The distance to the site's neighbours and change in volume per atom of aluminium-doped crystals that contain tellurium

For 8 aluminium-doped crystals that contain tellurium, the table gives the distance to the site's neighbours and change in volume per atom. These are calculated values, obtained with PBE in the unnamed plane-wave code.

| crystal | crystal structure | defect | mean distance to neighbours (Å) | change in volume (%) |
|---|---|---|---|---|
| SnPbTeS | R3m | Al-doped, cell of 28 atoms | 2.40 | −2.74 |
| Cd3Hg3Te2SeS3 | P31m | Al-doped, cell of 36 atoms | 2.51 | −0.52 |
| ZnCd3Te2Se2 | P3m1 | Al-doped, cell of 32 atoms | 2.54 | 1.28 |
| ZnTe | zinc blende | Al-doped, cell of 32 atoms | 2.70 | 1.43 |
| Mg2ZnCdTe4 | P1 | Al-doped, cell of 32 atoms | 2.74 | 0.93 |
| ZnCdTe2 | P3m1 | Al-doped, cell of 36 atoms | 2.75 | 1.02 |
| Pb4TeSeS2 | P2/m | Al-doped, cell of 32 atoms | 2.84 | −0.09 |
| CdPbTe2 | R-3m | Al-doped, cell of 28 atoms | 2.93 | −1.90 |

Sorting the crystals by change in volume per atom does not put them in any recognizable order of distance to the site's neighbours. In this table, Al-doped CdPbTe2 has the largest distance to the site's neighbours, at 2.93 Å, and Al-doped SnPbTeS the smallest, at 2.40 Å.